## Silicon vacancies: maximum shift of a host atom and outward shift of the neighbours

The following table gives calculated maximum shift of a host atom and outward shift of the neighbours for 14 silicon vacancies. The calculations used PET-OMAD-S and were carried out with UPET.

```
crystal   crystal structure                                                                                defect  max. shift of a host atom (Å)  mean outward shift of neighbours (Å)
Si7Ge3                  R3m                                            Si vacancy (site 2 of 7), cell of 29 atoms                           1.17                                −0.479
SiGe2                  P3m1  Si vacancy (site 2 of 2), +4.5% biaxial strain in the (0001) plane, cell of 23 atoms                           0.71                                −0.201
ZrCuSi2              P4/nmm     Si vacancy (4-fold site), −1% biaxial strain in the (001) plane, cell of 31 atoms                           0.08                                −0.075
TiTaSi4                Amm2                                            Si vacancy (site 3 of 4), cell of 29 atoms                           0.15                                −0.039
Si7C3                   R3m                                            Si vacancy (site 7 of 7), cell of 29 atoms                           2.10                                −0.036
TiSi                   Pnma                                                          Si vacancy, cell of 31 atoms                           0.14                                −0.026
NbW2Si6                C2/m                                   Si vacancy (next to 5 Si and 5 W), cell of 26 atoms                           0.14                                −0.020
NbWMoSi6               I4mm                             Si vacancy (next to 4 Mo, 5 Si and 1 W), cell of 35 atoms                           0.16                                −0.019
WMoSi4                 C2/m                             Si vacancy (next to 3 Mo, 5 Si and 2 W), cell of 35 atoms                           0.14                                −0.007
PdPtSi2              P2_1/m                                            Si vacancy (site 1 of 2), cell of 31 atoms                           0.07                                 0.007
MoSi2                I4/mmm                                                          Si vacancy, cell of 26 atoms                           0.11                                 0.011
Si2GeC                 P3m1                                            Si vacancy (site 3 of 6), cell of 35 atoms                           1.90                                 0.083
SiC                  P6_3mc                                            Si vacancy (site 2 of 2), cell of 31 atoms                           0.26                                 0.204
TaSiC2                 P3m1                                            Si vacancy (site 2 of 4), cell of 47 atoms                           0.50                                 0.483
```

Within the table, the outward shift of the neighbours is largest for the Si vacancy in TaSiC2, at 0.483 Å, and smallest for the Si vacancy in Si7Ge3, at −0.479 Å. The outward shift of the neighbours does not follow the maximum shift of a host atom in any evident way within this set.